Crystals that contain silicon compared by density and mean nearest-neighbour distance

The table below lists the density and mean nearest-neighbour distance of 16 crystals that contain silicon, calculated with PBEsol in Quantum ESPRESSO 7.5. Mean atomic masses were derived from the formulas, not obtained from the calculations.

```
crystal	structure	mean atomic mass (u)	density (g/cm³)	mean nearest-neighbour distance (Å)
Si2C3	Imma	18	3.30	1.685
Ba2SiGeO6	P2_1	47	4.80	1.861
SiS2	Cc	31	2.22	2.136
CoNiSi4	Pmmn	38	5.04	2.290
Cr3Si	Pm-3n	46	6.87	2.298
Si7Ge	Cm	34	2.75	2.354
ZrHfCo4SiGe3	Amm2	75	9.05	2.364
NiIr2Si6	Immm	68	7.80	2.371
SiGe3	P-6m2	61	4.65	2.412
SrZrRu6Si4	P6/mmm	75	7.91	2.516
TiVMo2Si4	Pmm2	50	5.92	2.534
BaScIr6Si4	P6/mmm	121	12.25	2.544
TaWSi2Ge2	F222	94	10.67	2.563
TaVSi3Ge	P4mm	65	7.75	2.593
TiWSi4	Cmme	57	7.01	2.614
MgSiSb2	I-42d	74	4.12	2.637
```

Mean atomic mass and mean nearest-neighbour distance tend to rise together here, with some exceptions. Compare ZrHfCo4SiGe3 with TiWSi4. The mean atomic mass of ZrHfCo4SiGe3 is higher (75 u against 57 u), yet its mean nearest-neighbour distance (2.364 Å) is smaller than that of TiWSi4 (2.614 Å). Mean nearest-neighbour distance ranges from 1.685 Å for Si2C3 up to 2.637 Å for MgSiSb2.